The following table gives calculated values for the net spin moment per atom and work function of 9 films that contain tin. The calculations were carried out in SIESTA with PBE. Before these calculations were made, the structures were relaxed with PBEsol.

```
crystal          crystal structure                    film  net moment per atom (μB)  work function (eV)
Mn3Sn(0001)               P6_3/mmc                   6.4 Å                      1.54               4.194
TiCo2Sn(110)               Heusler                   8.5 Å                      0.16               3.974
CoNiAg4Sn2(100)                  –  9 Å, Co at the surface                      0.17               4.385
MnAl2ReSn2(001)              P-4m2                   6.1 Å                      0.53               4.358
CrSn2(0001)                 P6_222                  12.4 Å                      1.03               3.913
Fe3Sn(0001)               P6_3/mmc                   8.5 Å                      1.75               4.307
FeRu2Sn(110)               Heusler                   8.7 Å                      0.95               4.345
MnNi2Sn(110)               Heusler                   4.2 Å                      1.13               4.135
MnCu2Sn(100)                  Ama2                   8.5 Å                      0.88               4.240
```

The net spin moment per atom ranges from 0.16 μB for TiCo2Sn(110) to 1.75 μB for Fe3Sn(0001). If we compare work function and net spin moment per atom, no consistent pattern emerges in this set.